For 8 chlorine-doped crystals, the distance to the site's neighbours, density of states near the Fermi level and change in volume per atom were calculated with r2SCAN+D3(BJ)-ATM using the unnamed code, and the results are given below.

| crystal | crystal structure | defect | mean distance to neighbours (Å) | DOS within 0.4 eV of the Fermi level (states/eV per atom) | change in volume (%) |
|---|---|---|---|---|---|
| Hf5Te4 | I4/m | Cl-doped, cell of 27 atoms | 2.7955 | 0.51 | -1.455 |
| Nb2CN | P-6m2 | Cl-doped, cell of 48 atoms | 2.3730 | 0.43 | 1.447 |
| CuAsS | Pnma | Cl-doped, cell of 24 atoms | 2.5281 | 0.20 | 1.757 |
| PtTeS | P-3m1 | Cl-doped, cell of 24 atoms | 2.6414 | 0.29 | 3.172 |
| BaRuO3 | P6_3/mmc | Cl-doped, cell of 30 atoms | 2.3866 | 0.67 | 3.336 |
| HfTaC2 | R-3m | Cl-doped, cell of 28 atoms | 2.5252 | 0.23 | 3.413 |
| LaCuO3 | R-3c | Cl-doped, cell of 40 atoms | 2.1598 | 0.26 | 3.517 |
| Cu4O3 | I4_1/amd | Cl-doped, cell of 28 atoms | 2.1503 | 0.26 | 5.790 |

Of all entries, Cl-doped Hf5Te4 has the largest distance to the site's neighbours (2.7955 Å) and Cl-doped Cu4O3 the smallest (2.1503 Å). Where the change in volume per atom is larger, the distance to the site's neighbours is mostly smaller.

Compare Cl-doped PtTeS and Cl-doped Nb2CN: the change in volume per atom is 3.172 % for Cl-doped PtTeS and 1.447 % for Cl-doped Nb2CN, while the distance to the site's neighbours is 2.6414 Å and 2.3730 Å. So the crystal with the larger change in volume per atom here has the larger distance to the site's neighbours. Of the crystals, 3 contain oxygen. Their mean distance to the site's neighbours is 2.2322 Å, compared with 2.5726 Å for the remainder.